Listed below are 20 crystals that contain scandium together with their static permittivity and minimum optical phonon frequency. The values come from PBEsol calculations performed in VASP 6.6.1.

```
crystal,structure,static relative permittivity,min. optical phonon at Γ (cm⁻¹)
ScAl3O6,R-3,12,218.23
ScAlO3,R3m,15,205.59
Sc2O3,R-3c,20,205.43
ScInN2,I4_1/amd,46,140.62
Sc2InN3,Immm,44,135.21
ScVO4,Cmcm,14,131.15
ScIn2N3,Immm,48,130.98
ScAl2InN4,R3m,32,122.53
Sc4ZnCdO8,F-43m,17,115.86
ScGaIn2N4,P-42m,12,114.26
YScIn2N4,P2/m,48,106.04
LuScAl2O6,P-3m1,17,102.40
ScAl2GaN4,P3m1,11,96.72
ScAl5N6,P3m1,10,86.47
YScIn2N4,R-3m,44,85.75
ScGaIn2O6,P-6m2,15,76.83
ScNbF8,Amm2,13,70.48
ScAl2GaO6,Imm2,58,56.50
ScInO3,C2/m,19,55.11
Sc2GeSnO7,Cm,14,40.34
```

Of all entries, ScAl3O6 shows the highest minimum optical phonon frequency (218.23 cm⁻¹). At the other end stands Sc2GeSnO7, with 40.34 cm⁻¹. Comparing the static permittivity with the minimum optical phonon frequency across the table reveals no consistent pattern.